Table of crystals that contain oxygen: density and mean nearest-neighbour distance

With MACE-MPA-0+D3(BJ) in MACE 0.3.16, the density and mean nearest-neighbour distance were calculated for 9 crystals that contain oxygen. The results are listed in the table. The mean atomic mass was not calculated here. It is given by the chemical formula alone.

```
crystal	structure	density (g/cm³)	mean nearest-neighbour distance (Å)	mean atomic mass (u)
K3AuO	Pm-3m	4.0	2.7980	66.05
Sr2ZrHfO6	P4/mbm	6.5	2.1904	54.09
YInO3	P3m1	6.3	2.2281	50.34
ZrSn3O8	I-42m	6.8	2.0370	47.95
LiLaSn2O6	Fm-3m	6.1	2.1846	47.93
GeSnO3	R32	6.3	2.0221	47.87
Zr3GeO8	P-4m2	5.8	2.0226	39.52
Mg3Cd2O5	Immm	5.7	2.1384	37.77
Sc2Ge2O7	C2/m	4.1	1.8144	31.56
```

In most cases, a higher mean atomic mass goes with a larger mean nearest-neighbour distance. Exceptions may occur. Against this tendency, the mean nearest-neighbour distance of GeSnO3 (2.0221 Å) is smaller than that of Mg3Cd2O5 (2.1384 Å), although GeSnO3 has a higher mean atomic mass (47.87 u against 37.77 u).